This entry gives minimum direct gap, electron affinity and ionisation energy for 9 films that contain yttrium. The values come from HSE06@PBE calculations in GPAW. The calculations use structures relaxed beforehand with PBE.

```
crystal         crystal structure                    film  minimum direct gap (eV)  electron affinity (eV)  ionisation energy (eV)
YInB2N4(010)                   Cm                   5.8 Å                     1.92                     3.3                    5.15
YTaO4(100)                  I-4m2                   6.0 Å                     3.73                     3.3                    6.80
YAlO3(11-20)                    –  11 Å, O at the surface                     5.65                     2.1                    7.75
Y2Si3N4O3(100)            P-42_1m                   3.8 Å                     3.92                     2.1                    5.97
KYS2(11-20)                  R-3m                   4.1 Å                     4.08                     2.0                    6.04
YN(001)                 rock salt                   4.9 Å                     1.81                     1.9                    3.66
Y2Si2O7(110)                 C2/m                  10.8 Å                     5.86                     1.8                    7.63
NaYO2(11-20)                 R-3m                   6.8 Å                     4.04                     1.4                    5.48
Y2O3(0001)                   R-3c                   7.6 Å                     4.35                     1.1                    5.20
```

For minimum direct gap, the top value is 5.86 eV, for Y2Si2O7(110). The bottom value is 1.81 eV, for YN(001). The ionisation energy follows the minimum direct gap in most cases. A larger minimum direct gap tends to mean a higher ionisation energy. Y2O3(0001) goes against this: its minimum direct gap is larger than that of YTaO4(100) (4.35 eV against 3.73 eV), yet its ionisation energy is lower (5.20 eV against 6.80 eV).